Mean nearest-neighbour distance, effective hole mass, minimum direct gap and formation energy of crystals of space group R3c: calculated values

For 8 crystals of space group R3c, the mean nearest-neighbour distance, effective hole mass, minimum direct gap and formation energy were calculated with PBE, using the unnamed plane-wave code. The results are collected in the following table.

| crystal | mean nearest-neighbour distance (Å) | hole mass (mₑ) | minimum direct gap (eV) | formation energy (eV/atom) |
|---|---|---|---|---|
| LiSbS3 | 2.5072 | 0.82 | 0.575 | −0.3560 |
| LiNbS3 | 2.3635 | 0.78 | 1.003 | −0.9397 |
| TaAgS3 | 2.3644 | 0.89 | 1.045 | −0.5535 |
| NaTaS3 | 2.4141 | 0.93 | 1.047 | −0.9457 |
| NaNbS3 | 2.4008 | 0.93 | 1.050 | −0.9110 |
| ScInO3 | 2.0907 | 1.81 | 2.722 | −2.4958 |
| YGaO3 | 2.0215 | 2.79 | 3.561 | −2.6439 |
| ScAlO3 | 1.9269 | 1.11 | 4.807 | −3.2083 |

- Among the crystals of the table, LiSbS3 had the largest mean nearest-neighbour distance, at 2.5072 Å, and ScAlO3 the smallest, at 1.9269 Å.
- As a tendency, the mean nearest-neighbour distance increased along with the formation energy across the table.
- An exception was found in TaAgS3 and NaTaS3. Although the formation energy was higher for TaAgS3 (−0.5535 eV/atom) than for NaTaS3 (−0.9457 eV/atom), the mean nearest-neighbour distance of TaAgS3 was smaller: 2.3644 Å against 2.4141 Å.